The table lists the lattice parameter a, formation energy and density of 6 crystals with the rock-salt structure that contain silicon, calculated with PET-MAD-S 1.6 in UPET 0.3.1.

```
crystal   a (Å)  formation energy (eV/atom)  density (g/cm³)
SiC      4.0341                        0.45            4.057
SiSn     5.6552                        0.46            5.391
NaSi     5.8072                        0.96            1.732
InSi     5.6007                        0.46            5.403
TiSi     5.0566                       -0.48            3.902
PtSi     5.0155                       -0.32           11.749
```

Crystals with a higher formation energy mostly also have a larger lattice parameter a. One exception is SiC. Its formation energy is higher than that of TiSi (0.45 eV/atom against -0.48 eV/atom), but its lattice parameter a, 4.0341 Å, is smaller than that of TiSi, 5.0566 Å. With 5.8072 Å, NaSi has the largest lattice parameter a in the table, while SiC has the smallest, 4.0341 Å.